**Comparison of crystals of space group Amm2 by calculated density, mean nearest-neighbour distance and formation energy**

For 14 crystals of space group Amm2, the density, mean nearest-neighbour distance and formation energy were calculated with r2SCAN+D3(BJ)-ATM using the unnamed plane-wave code, and the results are given in the table. The column of mean atomic masses is given by the formula of each crystal rather than by the calculations.

\begin{tabular}{lrrrr}
\hline
crystal & density (g/cm³) & mean nearest-neighbour distance (Å) & mean atomic mass (u) & formation energy (eV/atom) \\
\hline
NaLaZr2O6 & 5.235 & 2.13 & 44 & -3.4594 \\
Zr3TiN4O2 & 4.056 & 1.96 & 41 & -2.2951 \\
ZrTi3N4O2 & 3.595 & 1.90 & 32 & -2.2049 \\
K2TaBiO6 & 6.917 & 2.15 & 56 & -2.0972 \\
KNaY4Cu2S8 & 3.805 & 2.56 & 50 & -1.9847 \\
LiAlTe2 & 4.510 & 2.70 & 72 & -0.5675 \\
NaAlTe2 & 4.498 & 2.77 & 76 & -0.5577 \\
AlGa2InP4 & 3.925 & 2.38 & 51 & -0.5079 \\
AlGa2InAs4 & 5.046 & 2.47 & 73 & -0.4456 \\
Ga3InAsN3 & 6.194 & 2.03 & 55 & -0.3068 \\
AlGa2InSb4 & 5.288 & 2.67 & 96 & -0.2030 \\
Ga3InSb3As & 5.555 & 2.61 & 96 & -0.1962 \\
AlAgTe2 & 5.913 & 2.76 & 98 & -0.1639 \\
AlCuTe2 & 5.697 & 2.69 & 86 & -0.1238 \\
\hline
\end{tabular}

Crystals with a higher formation energy tend to have a higher mean atomic mass as well. The tendency does not hold for Ga3InAsN3 and NaAlTe2. With a formation energy of −0.3068 eV/atom, Ga3InAsN3 exceeds NaAlTe2 (−0.5577 eV/atom), but its mean atomic mass, 55 u, is lower than that of NaAlTe2, 76 u. For the remaining crystals the mean formation energy is −0.5057 eV/atom, whereas for the 4 crystals that contain oxygen it is −2.5141 eV/atom. The formation energy is highest for AlCuTe2 (−0.1238 eV/atom) and lowest for NaLaZr2O6 (−3.4594 eV/atom).